Listed below are the volume per atom and density of 15 elemental crystals, as calculated with rev-vdW-DF2 in CP2K 2026.2.

```
crystal  structure  volume per atom (Å³)  density (g/cm³)
Hf             hcp                22.416             13.2
S             Pbam                20.622              2.6
Ge        P6_3/mmc                24.213              5.0
O           P3_221                12.261              2.2
Mg             bcc                23.524              1.7
Ag             fcc                17.485             10.2
C          diamond                 5.717              3.5
Ag        P6_3/mmc                17.524             10.2
Ru             hcp                13.633             12.3
Se            Pbam                24.033              5.5
Sn         diamond                37.237              5.3
Se           Pm-3m                22.858              5.7
Hf             bcc                21.942             13.5
Sr             fcc                54.405              2.7
In             hcp                27.538              6.9
```

At the top end of the density range stands Hf (bcc) with 13.5 g/cm³. The bottom end is Mg with 1.7 g/cm³. Between volume per atom and density there is no evident trend across the listed crystals. The density of a crystal equals its mean atomic mass over its volume per atom. In units of u and Å³, this ratio times 1.6605 is the density in g/cm³. Similar volume per atom (22.416 Å³ for Hf (hcp), 22.858 Å³ for Se (Pm-3m)) goes here with a clearly different density (13.2 g/cm³ and 5.7 g/cm³).